# Mean nearest-neighbour distance and formation energy in crystals of space group Pm-3m, calculated values

This entry gives mean nearest-neighbour distance and formation energy for 11 crystals of space group Pm-3m. The values come from optB88-vdW calculations in CP2K 2026.2.

| crystal | mean nearest-neighbour distance (Å) | formation energy (eV/atom) |
|---|---|---|
| Ti3AuC | 2.26 | -0.7157 |
| Ti3AlC | 2.26 | -0.6466 |
| Ta3AlC | 2.32 | -0.1589 |
| Sc3AlC | 2.43 | -0.7092 |
| MgZn3Se4 | 2.72 | -0.6647 |
| Mg3ZnSe4 | 2.75 | -1.0830 |
| LaSc3As4 | 2.86 | -1.3696 |
| Ca4Te3S | 3.11 | -1.8956 |
| Ba3SnS4 | 3.18 | -1.9171 |
| Sr4Te3S | 3.27 | -1.9490 |
| Ba4Te3S | 3.46 | -1.9528 |

The series Ca4Te3S 3.11 Å, Sr4Te3S 3.27 Å, Ba4Te3S 3.46 Å replaces one element by the next one down its group. The mean nearest-neighbour distance increases every time. There is a tendency here. Crystals with a larger mean nearest-neighbour distance usually have a lower formation energy. Compare MgZn3Se4 with Ti3AuC. MgZn3Se4 has the larger mean nearest-neighbour distance (2.72 Å against 2.26 Å), but its formation energy is higher (-0.6647 eV/atom against -0.7157 eV/atom).